# Survey of crystals that contain palladium with respect to extinction coefficient at 193 nm, formation energy and refractive index at 589 nm

Calculations with PBEsol in GPAW were carried out for 7 crystals that contain palladium. The table gives the resulting extinction coefficient at 193 nm, formation energy and refractive index at 589 nm. The column for mean atomic mass is computed from the formula of each crystal and is independent of the method used.

```
crystal     structure  extinction coefficient at 193 nm  formation energy (eV/atom)  refractive index at 589 nm  mean atomic mass (u)
Pd3Sn      Cu3Au type                              1.81                       -0.54                       3.222                   109
PdPb3O4        I4/mmm                              2.10                       -0.76                       3.773                    99
Ta2Ni5Pd5        Pmmm                              2.01                       -0.28                       3.606                    99
BaPdPb2O4      I4/mmm                              1.78                       -1.14                       3.593                    90
Nb2Ni5Pd5        Pmmm                              1.99                       -0.24                       3.988                    84
Ba2PdPbO4      I4/mmm                              0.93                       -1.72                       3.497                    82
Ba3PdO4        I4/mmm                              1.24                       -2.06                       2.705                    73
```

A higher extinction coefficient at 193 nm mostly goes together with a higher refractive index at 589 nm in this table. The tendency does not hold for Pd3Sn and BaPdPb2O4: with 1.81 the extinction coefficient at 193 nm of Pd3Sn is higher than the 1.78 of BaPdPb2O4, while the refractive index at 589 nm of Pd3Sn, 3.222, is lower than that of BaPdPb2O4, 3.593.

No crystal in the table exceeds the extinction coefficient at 193 nm of PdPb3O4, which is 2.10, and none falls below that of Ba2PdPbO4, which is 0.93. The mean extinction coefficient at 193 nm is 1.32 for the 3 crystals that contain barium and 1.98 for all other crystals in the table.